Results for films that contain vanadium: mean nearest-neighbour distance and surface energy

This table collects calculated mean nearest-neighbour distance and surface energy for 10 films that contain vanadium. The calculations used MACE-MPA-0 and were carried out in MACE.

```
crystal	crystal structure	film	mean nearest-neighbour distance (Å)	surface energy (J/m²)
HfVO4(100)	P-42_1m	9.3 Å	1.901	0.74
Ti2V2CN(100)	C2/m	3.4 Å	1.983	2.40
VBiN2F2(010)	Cmmm	15.1 Å	1.991	0.11
TaVN2(100)	Imm2	4.3 Å	2.023	2.09
VMn(110)	CsCl type	8.1 Å	2.442	2.66
TaVWSi6(110)	I4mm	9.0 Å	2.526	1.73
VGe2(11-20)	P6_222	6.3 Å	2.561	1.26
Zr3VRu3Si2(10-10)	P-62m	22.9 Å	2.597	2.37
Ta4V(010)	Fmmm	4.6 Å	2.714	2.16
VAg3(111)	Cu3Au type	4.8 Å	2.762	0.76
```

Sorting by surface energy does not produce any recognizable order in the mean nearest-neighbour distance. At 2.762 Å, the mean nearest-neighbour distance of VAg3(111) is the largest in the set. The mean nearest-neighbour distance of HfVO4(100), 1.901 Å, is the smallest. A close match in surface energy (2.40 J/m² for Ti2V2CN(100), 2.37 J/m² for Zr3VRu3Si2(10-10)) does not carry over to mean nearest-neighbour distance, which is 1.983 Å for Ti2V2CN(100) and 2.597 Å for Zr3VRu3Si2(10-10).